For 11 crystals of space group F-43m, the shear modulus and mean nearest-neighbour distance were calculated with PBE, using VASP 6.6.1, and are collected in the following table.

\begin{tabular}{lrr}
\hline
crystal & shear modulus (GPa) & mean nearest-neighbour distance (Å) \\
\hline
AlNiCu2 & 37 & 2.5056 \\
AlCoAgRu & 43 & 2.6369 \\
BaSnSO6 & 86 & 1.8809 \\
AlNiAgRu & 40 & 2.6364 \\
CsRbSnCl6 & 5 & 2.7580 \\
MgZnIn4S8 & 26 & 2.5006 \\
HfGeO4 & 18 & 1.7982 \\
CsRbSnBr6 & 4 & 2.9393 \\
SiCO4 & 70 & 1.4119 \\
CsRbSnI6 & 3 & 3.2014 \\
Zn4SiSnO8 & 40 & 1.9014 \\
\hline
\end{tabular}

A tendency can be seen for the mean nearest-neighbour distance to be smaller where the shear modulus is higher. Against this tendency, AlCoAgRu has a higher shear modulus than HfGeO4 (43 GPa against 18 GPa) and still a larger mean nearest-neighbour distance (2.6369 Å against 1.7982 Å). When one element is exchanged for heavier members of the same group, as in CsRbSnCl6 5 GPa, CsRbSnBr6 4 GPa, CsRbSnI6 3 GPa, the shear modulus falls at each step.